For 11 crystals of space group R3 that contain oxygen, the table gives the net spin moments per atom as calculated with PBE in SIESTA. Structural relaxation was carried out beforehand with PBEsol. Unlike the other columns, the mean atomic mass follows directly from the formula.

```
crystal     net moment per atom (μB)  mean atomic mass (u)
Mg2CdCo3O6                     0.751                  36.2
FeRuBi2O6                      0.544                  67.1
Mn3SO6                         0.500                  29.3
Mn3WO6                         0.500                  44.5
CrAl3O6                        0.300                  22.9
CoSnBi2O6                      0.300                  69.2
VAl3O6                         0.200                  22.8
MnCoSn2O6                      0.194                  44.7
TiAl3O6                        0.100                  22.5
Sc2RuBiO6                      0.099                  49.6
Cu2SiGeO6                      0.097                  32.4
```

Among these crystals, Mg2CdCo3O6 has the largest net spin moment per atom, at 0.751 μB, and Cu2SiGeO6 the smallest net spin moment per atom, at 0.097 μB. For these crystals, net spin moment per atom and mean atomic mass are not clearly related.